Values of refractive index, minimum optical phonon frequency and static permittivity obtained for crystals that contain aluminium

The table below lists the refractive index, minimum optical phonon frequency and static permittivity of 10 crystals that contain aluminium, as calculated with LDA in Quantum ESPRESSO.

```
crystal,long-wavelength refractive index,min. optical phonon at Γ (cm⁻¹),static relative permittivity
Al5GaN6 (P31m),2.16,205,9
Al3GaIn2N6 (P3m1),2.64,80,30
AlBN2 (P-4m2),2.19,431,10
Al2CS (P3m1),2.69,146,11
AlGa2N3 (P3m1),2.30,124,9
AlN (wurtzite),2.10,238,8
GaAlN2 (P3m1),2.24,184,9
LiAlO2 (R-3m),1.76,264,11
YAlN2 (P3m1),2.50,171,12
Al2CdTe4 (I-4),2.96,52,11
```

A lower minimum optical phonon frequency was usually found in the crystals whose refractive index was higher. This tendency did not hold for AlBN2 and AlN. Although AlBN2 had the higher refractive index (2.19 against 2.10), its minimum optical phonon frequency of 431 cm⁻¹ was higher than the 238 cm⁻¹ of AlN. The highest minimum optical phonon frequency in the table was that of AlBN2 (431 cm⁻¹), and the lowest was that of Al2CdTe4 (52 cm⁻¹). The crystals Al5GaN6 and AlBN2 had nearly the same refractive index (2.16 and 2.19) but clearly different values of minimum optical phonon frequency (205 cm⁻¹ and 431 cm⁻¹).